Below are 16 films with (001) faces with their mean nearest-neighbour distance, ionisation energy and electron affinity. All values were calculated with r2SCAN using VASP 6.6.1.

```
crystal,crystal structure,film,mean nearest-neighbour distance (Å),ionisation energy (eV),electron affinity (eV)
SnO2(001),Pbcn,10.5 Å,2.021,7.54,6.42
NaIO4(001),I4_1/a,11.7 Å,1.890,8.68,5.87
Rb2CuBr2Cl2(001),Cmce,7.1 Å,2.606,6.39,5.34
SiGeO4(001),P-42_1m,11.2 Å,1.791,6.69,5.06
Cd3Se2S(001),Immm,11.8 Å,2.686,5.18,5.05
PdAs2(001),Pa-3,6.0 Å,2.397,5.03,4.89
Ag2Te(001),P2_1/c,11.4 Å,2.789,4.28,4.16
MgC2(001),I4/mmm,8.4 Å,1.568,7.06,4.10
Sc2TaNbO8(001),Immm,6.8 Å,1.965,7.34,3.87
AlAs(001),Pa-3,7.0 Å,2.415,5.86,3.82
MgNiO2(001),–,"8 Å, Ni at the surface",2.061,4.34,3.64
TaAlO4(001),P2/c,7.3 Å,1.860,6.91,3.48
InI(001),Cmcm,4.7 Å,3.158,5.53,3.24
ZrO2(001),P2_1/c,7.8 Å,2.003,7.43,3.12
MgSe(001),rock salt,13.6 Å,2.684,5.55,3.09
CsGaS2(001),C2/c,11.0 Å,2.562,5.52,2.29
```

As a tendency, a higher ionisation energy goes with a smaller mean nearest-neighbour distance. SnO2(001) and SiGeO4(001) run against this: SnO2(001) has the higher ionisation energy (7.54 eV against 6.69 eV), yet its mean nearest-neighbour distance is larger, 2.021 Å against 1.791 Å. Ag2Te(001) and MgNiO2(001) have nearly the same ionisation energy (4.28 eV and 4.34 eV) but clearly different mean nearest-neighbour distance: 2.789 Å against 2.061 Å.